Table of mean nearest-neighbour distance and surface energy for films that contain nickel

The table below lists the mean nearest-neighbour distance and surface energy of 9 films that contain nickel. All values were calculated with PET-OMat-S in UPET.

```
crystal           crystal structure    film  mean nearest-neighbour distance (Å)  surface energy (J/m²)
Fe3Ni2(110)                  I4/mmm   7.1 Å                                 2.47                    2.5
Ni3Pd2(100)                    C2/m   3.7 Å                                 2.49                    1.9
NiMoSi(110)            half-Heusler   9.9 Å                                 2.37                    1.6
Co2NiSi6(100)                I4/mmm   7.6 Å                                 2.31                    1.5
CoNiIrSi6(11-20)               P3m1   3.9 Å                                 2.30                    1.3
Sc2Ni2Sn(100)                P4/mbm   7.0 Å                                 2.58                    1.3
Al5Ni3Cu2(110)               P4/mmm   6.2 Å                                 2.48                    1.3
NiPtSiGe(010)                Pmn2_1  10.8 Å                                 2.39                    1.3
NiSi2(110)                 fluorite  15.2 Å                                 2.32                    1.1
```

The mean nearest-neighbour distance ranges from 2.30 Å for CoNiIrSi6(11-20) to 2.58 Å for Sc2Ni2Sn(100). The mean nearest-neighbour distance and the surface energy show no clear relation in this table.